# Calculated values of density of states near the Fermi level and surface energy across films that contain rhodium

Using PBEsol as implemented in VASP 6.6.1, we computed the density of states near the Fermi level and surface energy of 16 films that contain rhodium. The table below summarizes these values.

| crystal | crystal structure | film | DOS within 0.2 eV of the Fermi level (states/eV per atom) | surface energy (J/m²) |
|---|---|---|---|---|
| PdRh(110) | P4/mmm | 7.7 Å | 1.823 | 2.30 |
| PtRh(10-10) | R-3m | 6.3 Å | 1.786 | 2.39 |
| CoRh(10-11) | R-3m | 4.5 Å | 1.339 | 2.51 |
| NbRh(110) | P4/mmm | 4.0 Å | 1.207 | 2.68 |
| Rh2Sn(010) | Pnma | 4.2 Å | 1.077 | 1.72 |
| BaRh2AsP(100) | I4mm | 4.0 Å | 1.054 | 1.15 |
| RhO2(100) | rutile | 4.5 Å | 1.053 | 1.71 |
| MgRh(110) | CsCl type | 6.5 Å | 0.995 | 1.80 |
| RhPb2(101) | I4/mcm | 4.4 Å | 0.809 | 0.77 |
| Al2CuRh(010) | C2/m | 4.3 Å | 0.738 | 1.90 |
| RhGe(100) | Pnma | 8.5 Å | 0.662 | 2.28 |
| RhIrO4(010) | Cmmm | 6.4 Å | 0.651 | 1.30 |
| AuRhPb4(100) | I422 | 13.9 Å | 0.510 | 0.52 |
| LaRhSi3(100) | I4mm | 8.5 Å | 0.452 | 1.36 |
| LiAl2Rh(110) | Heusler | 8.5 Å | 0.438 | 1.47 |
| Li4RhH4(001) | I4/m | 4.0 Å | 0.237 | 0.70 |

There is a broad tendency for the density of states near the Fermi level to be higher in crystals whose surface energy is higher. The trend does not hold for RhGe(100) and BaRh2AsP(100). Although the surface energy of RhGe(100), 2.28 J/m², is higher than that of BaRh2AsP(100), 1.15 J/m², its density of states near the Fermi level is lower, at 0.662 states/eV per atom against 1.054 states/eV per atom.

With an almost equal surface energy, 2.30 J/m² for PdRh(110) and 2.28 J/m² for RhGe(100), the two crystals still differ clearly in their density of states near the Fermi level: 1.823 states/eV per atom against 0.662 states/eV per atom. Of all the entries, NbRh(110) reaches the highest surface energy, 2.68 J/m², whereas AuRhPb4(100) shows the lowest, 0.52 J/m².